# Effective electron mass and formation energy: results for crystals that contain yttrium

This table covers 18 crystals that contain yttrium. Listed are effective electron mass and formation energy, calculated at the PBEsol level with VASP 6.6.1.

| crystal | structure | electron mass (mₑ) | formation energy (eV/atom) |
|---|---|---|---|
| RbYCdN2 | Ima2 | 0.265 | -0.31 |
| YGa3N4 | Amm2 | 0.145 | -0.70 |
| YAl2In2N5 | I-4m2 | 0.165 | -0.80 |
| YAlGaN3 | I4mm | 0.142 | -0.93 |
| Y3AlIn2N6 | P31m | 0.163 | -1.01 |
| Y3Ga2N5 | C2/m | 0.390 | -1.09 |
| Y2GaN3 | Cm | 0.271 | -1.19 |
| YScAl4N6 | Pm | 0.323 | -1.37 |
| YIn2Cu3O6 | C2/m | 0.620 | -1.59 |
| Na3YBr6 | Fm-3m | 0.406 | -1.68 |
| YSb5O12 | R-3m | 1.287 | -1.78 |
| Cs3YBr6 | Fm-3m | 0.388 | -1.96 |
| Y2Se2O | Pnma | 0.420 | -2.55 |
| LaYGa2O6 | P4/mmm | 0.527 | -2.67 |
| YGaO3 | P6_3/mmc | 0.351 | -2.84 |
| Y7InO12 | Pm | 0.851 | -3.36 |
| YSc2AlO6 | R3 | 1.638 | -3.44 |
| LaY2AlO6 | Cmc2_1 | 0.484 | -3.52 |

Formation energy and effective electron mass tend to move in opposite directions: where formation energy is higher, effective electron mass is usually smaller. Compare YIn2Cu3O6 and YGaO3: YIn2Cu3O6 has the higher formation energy (-1.59 eV/atom, -2.84 eV/atom), yet its effective electron mass of 0.620 mₑ is larger than that of YGaO3, 0.351 mₑ. YSb5O12 and LaY2AlO6 also break the tendency. YSb5O12 has the higher formation energy of the two, -1.78 eV/atom against -3.52 eV/atom, but its effective electron mass of 1.287 mₑ is larger than the 0.484 mₑ of LaY2AlO6.